### Computed distance to the site's neighbours, substitution energy and change in volume per atom for a set of antimony-doped crystals

The table lists the distance to the site's neighbours, substitution energy and change in volume per atom of 17 antimony-doped crystals, calculated with SevenNet-l3i5 in SevenNet 0.13.0.

| crystal | crystal structure | defect | mean distance to neighbours (Å) | substitution energy (eV) | change in volume (%) |
|---|---|---|---|---|---|
| MgO | rock salt | Sb-doped, cell of 32 atoms | 2.3202 | 7.950 | 6.79 |
| ScTaN2 | P6_3/mmc | Sb-doped, cell of 32 atoms | 2.3224 | 7.202 | 1.97 |
| ScN | P6_3/mmc | Sb-doped, cell of 32 atoms | 2.5781 | 6.728 | 7.59 |
| SiC | zinc blende | Sb-doped, cell of 32 atoms | 2.0934 | 3.088 | 3.07 |
| RuSi | CsCl type | Sb-doped, cell of 32 atoms | 2.6378 | 2.398 | 1.99 |
| CoNi3Si8 | Pmmm | Sb-doped, cell of 24 atoms | 2.4751 | 1.356 | 3.90 |
| NaS | P6_3/mmc | Sb-doped, +1% biaxial strain in the (0001) plane, cell of 32 atoms | 2.5345 | 1.350 | 1.06 |
| SiGeSn2O8 | Cmmm | Sb-doped, cell of 48 atoms | 2.0247 | 1.007 | 2.26 |
| Si7Ge3 | Imm2 | Sb-doped, cell of 30 atoms | 2.5861 | 0.859 | 1.39 |
| CdCu2SnSe4 | I-42m | Sb-doped, cell of 32 atoms | 2.6793 | 0.741 | 0.33 |
| ZnCd2HgTe4 | P3m1 | Sb-doped, cell of 32 atoms | 2.7412 | 0.513 | 0.02 |
| Co | hcp | Sb-doped, cell of 36 atoms | 2.5916 | 0.466 | 2.19 |
| Ge2Sn | P3m1 | Sb-doped, cell of 24 atoms | 2.6612 | 0.436 | 0.44 |
| YSi2 | I4_1/amd | Sb-doped, cell of 54 atoms | 2.6873 | 0.367 | 1.53 |
| GeTe | R3m | Sb-doped, cell of 32 atoms | 3.1284 | 0.085 | 0.95 |
| Li6LaYBi4 | P2/m | Sb-doped, cell of 24 atoms | 3.0731 | -0.459 | -0.84 |
| RbNiCl3 | P6_3/mmc | Sb-doped, cell of 30 atoms | 2.6393 | -0.671 | 5.73 |

The tendency is clear but not strict: a larger distance to the site's neighbours usually means a lower substitution energy. Sb-doped ScN goes against this: its distance to the site's neighbours is larger than that of Sb-doped SiGeSn2O8 (2.5781 Å against 2.0247 Å), yet its substitution energy is higher (6.728 eV against 1.007 eV). Likewise, Sb-doped ZnCd2HgTe4 and Sb-doped RbNiCl3 do not follow the trend. Of the two, Sb-doped ZnCd2HgTe4 has the larger distance to the site's neighbours (2.7412 Å against 2.6393 Å), while its substitution energy, 0.513 eV, is higher than the -0.671 eV of Sb-doped RbNiCl3. Compare Sb-doped ScN and Sb-doped NaS: distance to the site's neighbours 2.5781 Å and 2.5345 Å, substitution energy 6.728 eV and 1.350 eV. Similar in one, clearly apart in the other. The defects are neutral, and their energies refer to atoms exchanged with the pure elements.